The table below lists the band gaps of 10 crystals that contain tellurium, as calculated with WC in Quantum ESPRESSO. The geometries were taken from an earlier relaxation carried out with PBEsol. No calculation is needed for the mean atomic mass, which is determined by the formula of each crystal.

| crystal | band gap (eV) | mean atomic mass (u) |
|---|---|---|
| Zn4TeS3 (P-4m2) | 1.05 | 60.66 |
| MgTe (wurtzite) | 2.40 | 75.95 |
| Cd4TeS3 (P-4m2) | 0.46 | 84.18 |
| KNaGa2Te4 (I422) | 0.33 | 88.99 |
| Cd2TeS (P3m1) | 0.00 | 96.12 |
| FeAg2GeTe4 (I-42m) | 0.00 | 106.83 |
| Cd4Te3Se (Pm) | 0.38 | 113.93 |
| Sn3Te2Se (I4/mmm) | 0.00 | 115.05 |
| Hg4TeS3 (P-4m2) | 0.00 | 128.27 |
| ZnHg3Te2Se2 (Pm) | 0.00 | 135.04 |

A tendency can be seen in the table: where the mean atomic mass is higher, the band gap is usually smaller. Exceptions do occur. For Cd4Te3Se, a mean atomic mass of 113.93 u is found together with a band gap of 0.38 eV, and for Cd2TeS, a mean atomic mass of 96.12 u together with a band gap of 0.00 eV. Thus Cd4Te3Se has the higher mean atomic mass, but its band gap is larger. For Zn4TeS3 1.05 eV, Cd4TeS3 0.46 eV, Hg4TeS3 0.00 eV, the band gap is seen to fall with each step down the group of the element that is varied.